**Crystals of two elements, minimum direct gaps**

For 13 crystals of two elements I calculated the minimum direct gaps with WC, using Elk 10.4.9. The results are in the table below. The crystal structures were relaxed with PBEsol before these calculations. The mean atomic mass is not a calculated result. It follows from the formula.

\begin{tabular}{lrrr}
\hline
crystal & structure & mean atomic mass (u) & minimum direct gap (eV) \\
\hline
RuSi & P2\_13 & 64.6 & 0.327 \\
SiGe & Pmma & 50.4 & 0.481 \\
Si5Ge & I-4m2 & 35.5 & 0.501 \\
Cu2O & Pn-3m & 47.7 & 0.584 \\
NbN & I4\_1md & 53.5 & 0.674 \\
Si2Ge & P3m1 & 42.9 & 1.116 \\
Si2Ge & P-3m1 & 42.9 & 1.133 \\
TiO2 & fluorite & 26.6 & 1.826 \\
LiH & P6\_3/mmc & 4.0 & 2.913 \\
CsBr & CsCl type & 106.4 & 4.442 \\
HfO2 & P4\_2/nmc & 70.2 & 4.663 \\
CsCl & CsCl type & 84.2 & 5.243 \\
SiO2 & rutile & 20.0 & 5.359 \\
\hline
\end{tabular}

In this set, mean atomic mass and minimum direct gap do not seem to be related in any clear way.